## Density and volume per atom of elemental crystals, a worked exercise

We begin with a table of 13 elemental crystals, giving the density and volume per atom of each as calculated with PBE in the unnamed program.

| crystal | density (g/cm³) | volume per atom (Å³) |
|---|---|---|
| Li (Immm) | 0.6 | 20.2 |
| Na (Pnma) | 1.0 | 38.4 |
| Na (P6_3/mmc) | 1.0 | 37.0 |
| Mg (P-1) | 1.7 | 23.2 |
| P (I4_132) | 1.8 | 28.6 |
| Cs (P6/mmm) | 1.8 | 121.2 |
| P (I2_13) | 2.1 | 24.3 |
| B (P4_2/m) | 2.6 | 6.9 |
| Ge (R32) | 5.1 | 23.6 |
| Te (P-3m1) | 5.9 | 35.8 |
| La (fcc) | 6.3 | 36.8 |
| In (Cmmm) | 6.7 | 28.5 |
| Os (P-1) | 22.1 | 14.3 |

Looking down the density column, the values run from 0.6 g/cm³ for Li up to 22.1 g/cm³ for Os. No clear tendency links the volumes per atom to the densities of these crystals. The density of a crystal equals its mean atomic mass over its volume per atom. Taking the mass in u and the volume in Å³, we multiply by 1.6605 to express the density in g/cm³.